For 13 crystals that contain indium, the formation energy and density were calculated with PBE+D3(BJ), using VASP, and are collected in the table that follows. The column of mean atomic masses is derived from the formulas and not from the calculations.

| crystal | structure | formation energy (eV/atom) | density (g/cm³) | mean atomic mass (u) |
|---|---|---|---|---|
| InTlSe3 | R3m | -0.29 | 7.3 | 111.22 |
| InN | P-6m2 | 0.36 | 6.8 | 64.41 |
| In2Sb2Te3Se3 | Cm | -0.27 | 6.4 | 109.29 |
| InTlS3 | R3m | -0.38 | 6.1 | 83.08 |
| GaIn3Se6 | R3 | -0.45 | 6.0 | 88.80 |
| InCuBr4 | C2/m | -0.78 | 5.1 | 83.00 |
| ScIn2BiP2 | P-6m2 | 0.13 | 5.1 | 90.92 |
| NbInP2Br2 | Pm | -0.39 | 4.8 | 71.58 |
| AlIn3N4 | P-6m2 | 0.31 | 4.8 | 53.43 |
| KInSn | half-Heusler | -0.09 | 4.6 | 90.88 |
| InBP2 | P-3m1 | 0.00 | 4.4 | 46.89 |
| Zn2In2S5 | P6_3mc | -0.68 | 4.4 | 57.86 |
| InB7P8 | P-6m2 | 0.28 | 2.7 | 27.39 |

The density is highest for InTlSe3, which reaches 7.3 g/cm³, and lowest for InB7P8, which has 2.7 g/cm³. In most cases, the crystals whose mean atomic mass is higher are also those whose density is higher. One exception is KInSn. Its mean atomic mass of 90.88 u exceeds the 64.41 u of InN, while its density, at 4.6 g/cm³, is lower than that of InN, at 6.8 g/cm³. The lower density of KInSn compared with InN, despite its heavier atoms, is explained entirely by the space the atoms occupy. For KInSn the volume per atom is 32.9 Å³, and for InN it is 15.8 Å³. ScIn2BiP2 and InTlS3 provide another counterexample. With 90.92 u against 83.08 u, ScIn2BiP2 has the higher mean atomic mass of the two, but its density, 5.1 g/cm³, is lower than the value of 6.1 g/cm³ for InTlS3. One might expect ScIn2BiP2, with its heavier atoms, to be the denser of the two. It is not, because each atom takes up more room: 29.5 Å³ as against 22.5 Å³ for InTlS3. As density equals mean atomic mass divided by volume per atom, this is the whole explanation.